### Calculated effective electron mass and mean nearest-neighbour distance of crystals that contain aluminium

Using CP2K, we computed the effective electron mass and mean nearest-neighbour distance of 13 crystals that contain aluminium at the LDA level. The results are listed in the table. The mean atomic mass listed in the table is not a calculated quantity but follows directly from the chemical formula. Not every crystal treated here is necessarily one that can be made, since calculations of this kind do not show this, and some exist only on paper.

```
crystal            electron mass (mₑ)  mean atomic mass (u)  mean nearest-neighbour distance (Å)
AlGa2As3 (Imm2)                 0.057                    65                                2.434
Al4Sb3As (P3m1)                 0.120                    69                                2.563
Sc6AlInN8 (C2/m)                0.258                    33                                2.148
Al6Sb3As2P (Pm)                 0.271                    59                                2.467
Al5GaN6 (P31m)                  0.318                    24                                1.877
AlBP2 (R3m)                     0.318                    25                                2.062
ScAlGaInN4 (Cm)                 0.507                    39                                2.109
ScAlN2 (P-6m2)                  0.513                    25                                2.015
Sc2Al2InN5 (C2/m)               0.526                    33                                2.101
Al2GaF9 (P-3m1)                 0.570                    25                                1.792
AlInB2N4 (P3m1)                 0.583                    27                                1.663
Sc2Al2GaP5 (Imm2)               0.820                    37                                2.383
ZrTiAl4O10 (Amm2)               3.643                    25                                1.854
```

Of all entries, the effective electron mass is largest for ZrTiAl4O10, at 3.643 mₑ, and smallest for AlGa2As3, at 0.057 mₑ. For the majority of entries, a crystal whose mean nearest-neighbour distance is larger than that of another has a smaller effective electron mass.

This trend is not without exceptions. Sc2Al2GaP5 has a larger mean nearest-neighbour distance than Al5GaN6 (2.383 Å against 1.877 Å), yet its effective electron mass is larger (0.820 mₑ against 0.318 mₑ). Although the mean nearest-neighbour distance is almost identical for Al5GaN6 (1.877 Å) and ZrTiAl4O10 (1.854 Å), the effective electron mass differs markedly, at 0.318 mₑ and 3.643 mₑ, respectively.